### Calculated formation energy, mean nearest-neighbour distance and density for crystals that contain titanium

The table below lists the formation energy, mean nearest-neighbour distance and density of 10 crystals that contain titanium, as calculated with PBEsol in the unnamed plane-wave code. Of the quantities listed, only the mean atomic mass is obtained from the formula rather than from the calculations.

```json
[
  {"crystal": "TiSnO4", "structure": "Pmmm", "formation energy (eV/atom)": -2.39, "mean nearest-neighbour distance (Å)": 1.987, "density (g/cm³)": 5.658, "mean atomic mass (u)": 38.4},
  {"crystal": "Sr3CaTi2Pb2O12", "structure": "P-4", "formation energy (eV/atom)": -2.47, "mean nearest-neighbour distance (Å)": 2.084, "density (g/cm³)": 6.443, "mean atomic mass (u)": 50.3},
  {"crystal": "Hf2Ti2NbC5", "structure": "Imm2", "formation energy (eV/atom)": -0.88, "mean nearest-neighbour distance (Å)": 2.214, "density (g/cm³)": 9.069, "mean atomic mass (u)": 60.6},
  {"crystal": "Ti2NiSe2S2", "structure": "C2/m", "formation energy (eV/atom)": -1.14, "mean nearest-neighbour distance (Å)": 2.392, "density (g/cm³)": 5.500, "mean atomic mass (u)": 53.8},
  {"crystal": "TiCuS2", "structure": "P-3m1", "formation energy (eV/atom)": -1.00, "mean nearest-neighbour distance (Å)": 2.440, "density (g/cm³)": 4.988, "mean atomic mass (u)": 43.9},
  {"crystal": "Ti6AlNi", "structure": "Pm-3", "formation energy (eV/atom)": -0.22, "mean nearest-neighbour distance (Å)": 2.494, "density (g/cm³)": 5.072, "mean atomic mass (u)": 46.6},
  {"crystal": "TiNbSe4", "structure": "Cmmm", "formation energy (eV/atom)": -0.84, "mean nearest-neighbour distance (Å)": 2.498, "density (g/cm³)": 5.665, "mean atomic mass (u)": 76.1},
  {"crystal": "Zr2Hf2TiS10", "structure": "R-3m", "formation energy (eV/atom)": -1.30, "mean nearest-neighbour distance (Å)": 2.507, "density (g/cm³)": 5.621, "mean atomic mass (u)": 60.5},
  {"crystal": "Ti2Al5Ni2Rh5", "structure": "P4mm", "formation energy (eV/atom)": -0.88, "mean nearest-neighbour distance (Å)": 2.552, "density (g/cm³)": 7.777, "mean atomic mass (u)": 61.6},
  {"crystal": "Ti3Sn", "structure": "P6_3/mmc", "formation energy (eV/atom)": -0.36, "mean nearest-neighbour distance (Å)": 2.880, "density (g/cm³)": 6.275, "mean atomic mass (u)": 65.6}
]
```

On the whole, the crystals with the larger mean nearest-neighbour distance are also those with the higher mean atomic mass. An exception is Ti6AlNi. Its mean nearest-neighbour distance of 2.494 Å exceeds the 2.214 Å of Hf2Ti2NbC5, but its mean atomic mass, 46.6 u, is lower than that of Hf2Ti2NbC5, 60.6 u.

A further exception is found when TiCuS2 is compared with Sr3CaTi2Pb2O12: TiCuS2 has the larger mean nearest-neighbour distance (2.440 Å against 2.084 Å), yet its mean atomic mass is lower than that of Sr3CaTi2Pb2O12 (43.9 u against 50.3 u). The largest mean nearest-neighbour distance is found for Ti3Sn and the smallest for TiSnO4.